The table lists the band gap, minimum optical phonon frequency and maximum zone-centre phonon frequency without LO shift of 7 crystals that contain sulfur. All values were calculated with PBEsol in SIESTA 5.4.2.

\begin{tabular}{lrrr}
\hline
crystal & band gap (eV) & min. optical phonon at Γ (cm⁻¹) & max. phonon at Γ, no LO shift (cm⁻¹) \\
\hline
Li2S (antifluorite) & 3.313 & 336 & 407 \\
MgZnS2 (P-4m2) & 2.640 & 95 & 355 \\
Ga2SiS (I-42d) & 1.333 & 76 & 409 \\
LiAgS (half-Heusler) & 0.266 & 171 & 285 \\
Ti4CdP4S (I4/mmm) & 0.000 & -73 & 390 \\
Cu3AsS4 (P-43m) & 0.000 & 76 & 337 \\
Sn4SeS3 (Pm-3m) & 0.000 & 37 & 118 \\
\hline
\end{tabular}

In most cases, where the band gap is larger, the minimum optical phonon frequency is higher. MgZnS2 goes against this. Its band gap is larger than that of LiAgS (2.640 eV against 0.266 eV). Yet its minimum optical phonon frequency is lower (95 cm⁻¹ against 171 cm⁻¹). Band gaps from PBEsol tend to be smaller than measured band gaps. In this table, imaginary frequencies are written as negative numbers. A structure with an imaginary frequency is not stable in this form.